Calculated values of shear modulus and volume per atom across crystals that contain gold

For 9 crystals that contain gold, the table reports the shear modulus and volume per atom. All entries come from SevenNet-l3i5 calculations that we run in SevenNet 0.13.0.

| crystal | structure | shear modulus (GPa) | volume per atom (Å³) |
|---|---|---|---|
| In3Ag2AuSn2 | Pm | 6 | 24.651 |
| CuAuSn2 | Pnnm | 17 | 21.641 |
| AuPtGe2 | Pnnm | 16 | 18.810 |
| LaInAu2O4 | C2/m | 21 | 17.717 |
| InNiAg2Au | R3m | 17 | 17.677 |
| MnAu3 | Cu3Au type | 22 | 16.835 |
| Sr2AgAuO4 | C2/m | 29 | 16.305 |
| AuPt7 | Fm-3m | 50 | 15.963 |
| AuPd2Pt12 | C2/m | 57 | 15.813 |

The volume per atom ranges from 15.813 Å³ for AuPd2Pt12 to 24.651 Å³ for In3Ag2AuSn2. A higher shear modulus mostly goes with a smaller volume per atom in this set. CuAuSn2 and AuPtGe2 illustrate a departure: the shear modulus is 17 GPa for CuAuSn2 and 16 GPa for AuPtGe2, but the volume per atom of CuAuSn2 (21.641 Å³) is larger than that of AuPtGe2 (18.810 Å³).